Calculations with PBEsol in Quantum ESPRESSO 7.5 gave the transverse speed of sound and volume per atom of 11 crystals with the half-Heusler structure. The table shows the results.

| crystal | transverse speed of sound (km/s) | volume per atom (Å³) |
|---|---|---|
| ZrCoP | 3.6 | 14.94 |
| HfNiPb | 2.4 | 19.21 |
| LiTlC | 2.5 | 14.02 |
| NbRhGe | 2.9 | 17.19 |
| TiIrSb | 2.5 | 18.97 |
| ZrGaAu | 2.3 | 20.10 |
| ScPdP | 2.7 | 17.32 |
| NbRuP | 3.1 | 16.14 |
| HfRhAs | 2.4 | 18.22 |
| ZrNiGe | 3.4 | 16.41 |
| ZrNF | 3.4 | 11.38 |

There is an inverse trend between the volume per atom and the transverse speed of sound. Crystals with a larger volume per atom mostly show a lower transverse speed of sound. ZrNiGe and LiTlC break the pattern. The volume per atom is 16.41 Å³ for ZrNiGe and 14.02 Å³ for LiTlC. The transverse speed of sound is 3.4 km/s for ZrNiGe and 2.5 km/s for LiTlC, so that of ZrNiGe is higher. In this table, the volume per atom of ZrGaAu is the largest, at 20.10 Å³. That of ZrNF is the smallest, at 11.38 Å³.